Listed here are 12 films that contain germanium with their electron affinity, band gap and ionisation energy. The values come from calculations with LDA, run in CP2K.

| crystal | crystal structure | film | electron affinity (eV) | band gap (eV) | ionisation energy (eV) |
|---|---|---|---|---|---|
| MgGe3SnO8(100) | – | 10 Å, Sn at the surface | 3.0 | 3.40 | 6.39 |
| Al2Ge2O7(001) | C2/c | 4.6 Å | 3.2 | 3.48 | 6.69 |
| Si2Ge3Sn(010) | Imm2 | 12.0 Å, H-capped | 3.4 | 0.63 | 4.02 |
| Si3Ge(100) | Fmm2 | 7.8 Å, H-capped | 3.4 | 1.29 | 4.68 |
| Ge2Sn(001) | C2/m | 5.4 Å, H-capped | 3.5 | 1.21 | 4.74 |
| GeSnS2(010) | Cm | 7.8 Å | 4.0 | 0.74 | 4.76 |
| GeSn2C(11-20) | R3m | 3.9 Å | 4.2 | 0.49 | 4.66 |
| Si2Ge2SnC(100) | Imm2 | 3.8 Å | 4.2 | 0.88 | 5.08 |
| GeSnTeS(11-20) | R3m | 8.3 Å | 4.2 | 0.67 | 4.92 |
| Ge2SnTe2Se(11-20) | P3m1 | 8.4 Å | 4.3 | 0.55 | 4.82 |
| HgGeSb2(11-20) | R3m | 4.5 Å | 4.5 | 0.48 | 5.00 |
| Ge2SnN4(010) | P2_1/m | 8.0 Å | 5.7 | 0.27 | 5.99 |

The band gap ranges from 0.27 eV for Ge2SnN4(010) to 3.48 eV for Al2Ge2O7(001). Crystals with a larger band gap tend to have a smaller electron affinity. Compared with Si2Ge3Sn(010), Si2Ge2SnC(100) has a larger band gap, 0.88 eV against 0.63 eV. Even so, its electron affinity of 4.2 eV is larger than that of Si2Ge3Sn(010), 3.4 eV.